## Comparing net spin moment per atom, density and mean nearest-neighbour distance among elemental crystals

For 18 elemental crystals, the net spin moment per atom, density and mean nearest-neighbour distance were computed with PBEsol. The program used was VASP. The table summarises the results.

```
crystal,net moment per atom (μB),density (g/cm³),mean nearest-neighbour distance (Å)
Rh (bcc),0.39,12.29,2.62
Pr (fcc),1.83,10.31,3.18
Pr (hcp),2.04,10.20,3.11
Co (hcp),1.57,9.47,2.44
Ni (P6_3/mmc),0.61,9.39,2.45
Co (bcc),1.69,9.30,2.39
Co (P4_132),1.60,9.27,2.34
Ni (P6/mmm),0.61,9.22,2.30
Er (fcc),2.19,9.16,3.50
Tb (hcp),5.95,9.08,3.43
Dy (R-3m),4.79,9.01,3.48
Co (Fd-3m),1.70,8.95,2.39
Dy (hcp),4.73,8.93,3.48
Gd (fcc),7.37,8.58,3.50
Gd (bcc),7.65,8.48,3.42
Gd (hcp),7.63,8.34,3.51
Sm (hcp),6.52,7.25,3.64
Ti (Pm-3n),0.29,4.78,2.63
```

The net spin moment per atom ranges from 0.29 μB for Ti to 7.65 μB for Gd (bcc). In most cases, a crystal whose net spin moment per atom is larger also has a mean nearest-neighbour distance that is larger. Not every crystal fits this picture. For Co (P4_132) the net spin moment per atom is 1.60 μB, which is larger than the 0.29 μB of Ti, but for Ti the mean nearest-neighbour distance is 2.63 Å, and that of Co (P4_132), 2.34 Å, is smaller. If we separate the 3 crystals that contain gadolinium from the rest, we find an average net spin moment per atom of 7.55 μB for this group and 2.43 μB for the remaining crystals.